**Crystals that contain silicon: density of states near the Fermi level and mean nearest-neighbour distance**

This table brings together 16 crystals that contain silicon and reports their density of states near the Fermi level and mean nearest-neighbour distance, which we compute with r2SCAN+D3(BJ) in the unnamed plane-wave code.

| crystal | structure | DOS within 0.2 eV of the Fermi level (states/eV per atom) | mean nearest-neighbour distance (Å) |
|---|---|---|---|
| SiC | NiAs type | 0.08 | 2.016 |
| WSiO4 | Cmmm | 0.17 | 1.804 |
| Zr2SiGe | Pmn2_1 | 0.22 | 2.632 |
| TiSi | Pnma | 0.27 | 2.462 |
| MoSiC2 | P6_3mc | 0.30 | 1.923 |
| HfTiSi3Ge | C2 | 0.31 | 2.587 |
| ZrTiSi3Ge | C2 | 0.32 | 2.601 |
| CdSiN2 | P-6m2 | 0.38 | 2.109 |
| HfTiSi | R3m | 0.41 | 2.496 |
| NbSi2Bi | P6_3mc | 0.42 | 2.544 |
| HfTi3Si4 | Pmmm | 0.50 | 2.621 |
| Ti3NbSi4 | Pmmm | 0.53 | 2.587 |
| Ti3TaSi4 | Pmmm | 0.53 | 2.584 |
| VSi2 | P6_422 | 0.54 | 2.459 |
| VSi2 | P6_222 | 0.54 | 2.459 |
| Ti3VSi4 | Pmmm | 0.58 | 2.557 |

Knowing the mean nearest-neighbour distance of a crystal here tells little about its density of states near the Fermi level. With almost equal mean nearest-neighbour distance (2.462 Å for TiSi, 2.459 Å for VSi2 (P6_222)), the two crystals still reach quite different values of density of states near the Fermi level, 0.27 states/eV per atom and 0.54 states/eV per atom.